For 11 crystals of space group F-43m, this entry gives volume per atom and density as obtained from PBE calculations in VASP 6.6.1.

| crystal | volume per atom (Å³) | density (g/cm³) |
|---|---|---|
| KZnAl4 | 21.6 | 2.7 |
| Si5F | 15.1 | 2.9 |
| CsAs2 | 35.9 | 4.4 |
| Zr4C | 24.7 | 5.1 |
| ZrPdSi4 | 15.0 | 5.7 |
| Sb5O | 26.6 | 6.5 |
| CdTeSe4 | 23.5 | 6.5 |
| ZrSnTe4 | 28.9 | 6.9 |
| In4PtSe | 25.5 | 8.0 |
| Cr5Ru | 12.2 | 8.2 |
| Ta5C | 18.5 | 13.7 |

Of the crystals listed, Ta5C has the highest density, 13.7 g/cm³, and KZnAl4 the lowest, 2.7 g/cm³. Across these crystals, volumes per atom and densities vary without evident connection. Density is the mean atomic mass divided by the volume per atom. With the mass in u and the volume in Å³, multiplying by 1.6605 gives g/cm³. Usually, volumes calculated with PBE are a little too large, so the densities are a little too low.